This table collects r2SCAN+D3(BJ) results for the density of states near the Fermi level and formation energy of 17 crystals of space group P-3m1. I performed the calculations with GPAW.

| crystal | DOS within 0.2 eV of the Fermi level (states/eV per atom) | formation energy (eV/atom) |
|---|---|---|
| ZrSnTe4 | 0.24 | -0.60 |
| ReSeS | 0.73 | -0.29 |
| NbSnS4 | 0.37 | -0.90 |
| As2TeC2 | 0.21 | 0.82 |
| Pt2SnSe6 | 0.09 | -0.43 |
| TaSnSe4 | 0.35 | -0.64 |
| TiNbS4 | 0.38 | -1.43 |
| HfNbS4 | 0.38 | -1.55 |
| TiTaSe4 | 0.43 | -1.11 |
| NbPtS4 | 0.37 | -0.88 |
| Ge3Se4S2 | 0.13 | -0.23 |
| BaAl2C2 | 0.20 | -0.11 |
| HfTaSe4 | 0.39 | -1.21 |
| ZrTaSe4 | 0.42 | -1.22 |
| TaPtSe4 | 0.36 | -0.66 |
| MoO2 | 0.53 | -1.67 |
| Hf2TiTe6 | 0.29 | -0.93 |

The formation energy ranges from -1.67 eV/atom for MoO2 to 0.82 eV/atom for As2TeC2. As a rule, though not without exceptions, the crystals with a higher density of states near the Fermi level are those whose formation energy is lower. Compare ReSeS and Hf2TiTe6. The density of states near the Fermi level of ReSeS is higher (0.73 states/eV per atom against 0.29 states/eV per atom), but its formation energy is higher (-0.29 eV/atom against -0.93 eV/atom), contrary to the tendency. The tendency fails as well for TiTaSe4 against HfNbS4: the density of states near the Fermi level is higher for TiTaSe4 (0.43 states/eV per atom vs. 0.38 states/eV per atom), but the formation energy of TiTaSe4 is higher (-1.11 eV/atom vs. -1.55 eV/atom).